# Properties of copper-doped crystals: change in volume per atom and substitution energy

For each of 8 copper-doped crystals, the table records the change in volume per atom and substitution energy as calculated with r2SCAN in the unnamed code.

```
crystal,crystal structure,defect,change in volume (%),substitution energy (eV)
FeCo3B4,Pm,"Cu-doped, cell of 32 atoms",0.71,1.1
In3Ni2,P-3m1,"Cu-doped, cell of 30 atoms",0.55,0.4
Ni3Si,Cu3Au type,"Cu-doped, cell of 32 atoms",0.37,0.4
NiSi2,fluorite,"Cu-doped, cell of 48 atoms",-0.35,-0.6
NbN,NiAs type,"Cu-doped, cell of 36 atoms",-0.42,3.6
AlAs,zinc blende,"Cu-doped, cell of 32 atoms",-0.63,2.8
Au5Sn,R32,"Cu-doped, cell of 24 atoms",-1.21,0.1
Ge3SnTe3Se,Pm,"Cu-doped, cell of 32 atoms",-1.30,0.6
```

- In this table the largest change in volume per atom belongs to Cu-doped FeCo3B4 (0.71 %) and the smallest to Cu-doped Ge3SnTe3Se (-1.30 %).
- The values give no sign of a systematic link between the change in volume per atom and the substitution energy.
- Crystals that contain nickel, 3 in number, show a mean change in volume per atom of 0.19 %, compared with -0.57 % for the rest.

The defects are neutral, and their energies are for atoms exchanged with the pure elements.